Computed values: maximum gap near the Fermi level and maximum shift of a host atom of point defects in crystals that contain zirconium

Calculations with r2SCAN in VASP gave the maximum gap near the Fermi level and maximum shift of a host atom of 8 point defects in crystals that contain zirconium. These values are collected in the table.

| crystal | crystal structure | defect | max. gap near the Fermi level (eV) | max. shift of a host atom (Å) |
|---|---|---|---|---|
| ZrHfO4 | P-4m2 | Hf interstitial, cell of 25 atoms | 2.497 | 2.497 |
| ZrSnSe2S2 | P-4 | Sn vacancy (next to 4 Se), cell of 23 atoms | 0.905 | 1.190 |
| Ba2ZrTiO6 | Fm-3m | Ba interstitial, cell of 31 atoms | 0.561 | 0.756 |
| Zr3Si3N8 | R3 | N vacancy (next to 2 Si), cell of 27 atoms | 0.641 | 0.289 |
| ZrMnO3 | R3c | Mn vacancy, cell of 39 atoms | 1.168 | 0.285 |
| ScZrAgSe4 | Imma | Zr vacancy, cell of 27 atoms | 0.489 | 0.228 |
| ZrSnS4 | Pc | Sn-on-Zr antisite, cell of 24 atoms | 0.656 | 0.170 |
| ZrTi2Pb3O9 | Pmm2 | O vacancy (site 5 of 6), cell of 29 atoms | 1.395 | 0.125 |

No clear trend links the maximum gap near the Fermi level to the maximum shift of a host atom in these crystals. In maximum shift of a host atom, the Hf interstitial in ZrHfO4 leads the table with 2.497 Å. The O vacancy in ZrTi2Pb3O9 comes last with 0.125 Å.